This table lists the change in volume per atom and distance to the site's neighbours of 14 point defects in crystals that contain boron, calculated with PET-OMat-S in UPET 0.3.1.

```
crystal    crystal structure                      defect  change in volume (%)  mean distance to neighbours (Å)
B6Sb5N                  P31m  Cd-doped, cell of 36 atoms                   4.3                             2.11
CuBC4N4                P-43m  Se-doped, cell of 40 atoms                   3.7                             1.65
AlBSbN                   R3m  Ge-doped, cell of 28 atoms                   2.3                             2.43
InB2N3                Cmc2_1  Si-doped, cell of 48 atoms                   2.0                             1.77
NbW3B4                  Amm2   N-doped, cell of 24 atoms                   1.2                             2.03
InBAsP                  P3m1  Sn-doped, cell of 36 atoms                   0.8                             2.38
AlB5N6                    R3   C-doped, cell of 48 atoms                   0.7                             1.56
Mg3B2O6                 Pnnm  Cu-doped, cell of 44 atoms                   0.1                             2.14
CrBO3                   R-3c   N-doped, cell of 40 atoms                  -0.1                             1.45
FeB                     Pnma                    6.25% Co                  -0.2                             2.13
B2Te5                   I4/m  Sb-doped, cell of 28 atoms                  -0.2                             3.08
Al3InBAs5                R3m  Ga-doped, cell of 40 atoms                  -1.2                             2.44
OsB2                    Pmmn  Mn-doped, cell of 24 atoms                  -2.2                             2.15
Ga3BAs4                P-43m   C-doped, cell of 32 atoms                  -4.1                             1.62
```

For this set, the change in volume per atom and the distance to the site's neighbours look largely unrelated. Among these, Sb-doped B2Te5 has the largest distance to the site's neighbours (3.08 Å) and N-doped CrBO3 has the smallest distance to the site's neighbours (1.45 Å).